Table of formation energy, mean nearest-neighbour distance and density for crystals of space group Cm that contain phosphorus

We calculated the formation energy, mean nearest-neighbour distance and density of 14 crystals of space group Cm that contain phosphorus. The method was PBE, and the program was VASP. The results are in the table. The mean atomic mass in the table followed directly from each formula. With PBE, volumes tend to be a little too large. So densities tend to be a little too low.

| crystal | formation energy (eV/atom) | mean nearest-neighbour distance (Å) | mean atomic mass (u) | density (g/cm³) |
|---|---|---|---|---|
| K4P3I3 | −0.803 | 2.964 | 63 | 2.2 |
| K4P3Br3 | −0.944 | 2.825 | 49 | 1.9 |
| In4SbAs2P | −0.184 | 2.653 | 95 | 5.2 |
| In3Sb3As2P4 | 0.073 | 2.630 | 82 | 4.8 |
| Al4Sb3P | −0.237 | 2.544 | 63 | 3.8 |
| AlInSbP | −0.225 | 2.529 | 74 | 4.4 |
| Ga4SbAs2P | −0.282 | 2.459 | 73 | 4.9 |
| Al4SbAs2P | −0.404 | 2.458 | 51 | 3.5 |
| Ga2AsP | −0.374 | 2.415 | 61 | 4.6 |
| AlGaAsP | −0.449 | 2.412 | 51 | 3.8 |
| Al5Ga3SbP7 | −0.456 | 2.398 | 43 | 3.2 |
| Ga5InP6 | −0.368 | 2.393 | 54 | 4.1 |
| Al2Ga4SbPN4 | −0.323 | 2.017 | 45 | 4.5 |
| Ga6PN5 | −0.317 | 2.005 | 43 | 5.5 |

Of all the crystals, In3Sb3As2P4 reached the highest formation energy: 0.073 eV/atom. K4P3Br3 had the lowest formation energy: −0.944 eV/atom. We saw a tendency in the table. Where the density was higher, the formation energy was mostly higher too. Ga2AsP went against this. Its density was higher than that of Al4Sb3P (4.6 g/cm³ against 3.8 g/cm³). Yet its formation energy was lower: −0.374 eV/atom against −0.237 eV/atom.